The following table gives density of states near the Fermi level and defect formation energy for 8 point defects in crystals that contain platinum. The values were obtained with PBEsol, as implemented in VASP 6.6.1.

```
crystal    crystal structure                                             defect  DOS within 0.4 eV of the Fermi level (states/eV per atom)  defect formation energy (eV)
Al2CuPt               P4/mmm                Pt-on-Cu antisite, cell of 32 atoms                                                       0.26                          -1.4
PdPtSi                 I-4m2                Si-on-Pd antisite, cell of 24 atoms                                                       0.42                           1.9
PtTeSe                  P3m1                Te-on-Pt antisite, cell of 27 atoms                                                       0.36                           1.7
PtRu2                   Immm                       Pt vacancy, cell of 26 atoms                                                       0.96                           2.7
AlPtMo6                 Pm-3                       Pt vacancy, cell of 31 atoms                                                       0.75                           4.4
Cu5Pt                   Cmmm                       Pt vacancy, cell of 35 atoms                                                       0.34                           1.8
In7Pt3                 Im-3m  Pt-on-In antisite (7-fold site), cell of 40 atoms                                                       0.34                           2.5
Al3NiCuPt             I4/mmm                Al-on-Cu antisite, cell of 24 atoms                                                       0.25                           0.9
```

In general, the density of states near the Fermi level is higher where the defect formation energy is higher. The Pt-on-In antisite in In7Pt3 does not follow this tendency: its defect formation energy is higher than that of the Te-on-Pt antisite in PtTeSe (2.5 eV compared with 1.7 eV), yet its density of states near the Fermi level is lower (0.34 states/eV per atom compared with 0.36 states/eV per atom). Of the crystals listed, the Pt vacancy in AlPtMo6 has the highest defect formation energy (4.4 eV) and the Pt-on-Cu antisite in Al2CuPt the lowest (-1.4 eV). Averaged over the 3 crystals that contain copper, the defect formation energy is 0.4 eV, compared with 2.6 eV for the rest.

All defects are treated as neutral. Their energies are given for atoms exchanged with the pure elements.